Summary of computed volume per atom and formation energy for crystals that contain tungsten

The table lists the volume per atom and formation energy of 17 crystals that contain tungsten, calculated with PBE+D3(BJ) in the unnamed code. The mean atomic mass in the table was obtained from the chemical formula and was not a result of the calculations.

| crystal | structure | volume per atom (Å³) | mean atomic mass (u) | formation energy (eV/atom) |
|---|---|---|---|---|
| WMo3Se12 | P4 | 27.3 | 89 | -0.10 |
| WTe2 | Pmn2_1 | 24.8 | 146 | -0.08 |
| W2Mo2Te7Se | Pm | 24.1 | 128 | -0.21 |
| W2MoTe3Se3 | Cm | 21.9 | 120 | -0.34 |
| Nb3WTe4S4 | R3m | 21.6 | 92 | -0.71 |
| W4Te3Se5 | Cm | 21.5 | 126 | -0.35 |
| WTeS | P1 | 21.5 | 114 | -0.48 |
| TaW3Se6S2 | P3m1 | 19.5 | 106 | -0.70 |
| NbW3Se6S2 | Cm | 19.5 | 99 | -0.72 |
| W2Se3S | Cm | 19.3 | 106 | -0.66 |
| V2W2Se7S | P3m1 | 19.2 | 88 | -0.67 |
| WMoSe2S2 | Cm | 18.6 | 84 | -0.80 |
| WSeS | P3m1 | 18.6 | 98 | -0.75 |
| W3MoSeS7 | P3m1 | 17.7 | 79 | -0.92 |
| NbWMo2S8 | Imm2 | 17.6 | 60 | -1.04 |
| ReW2MoS8 | Pmm2 | 17.3 | 76 | -0.84 |
| TiReWMoS8 | Pmm2 | 17.1 | 64 | -0.91 |

In most cases, a higher formation energy was accompanied by a larger volume per atom. For W2Se3S and Nb3WTe4S4, the relation was reversed: W2Se3S had the higher formation energy (-0.66 eV/atom, compared with -0.71 eV/atom), yet its volume per atom (19.3 Å³) was smaller than that of Nb3WTe4S4 (21.6 Å³).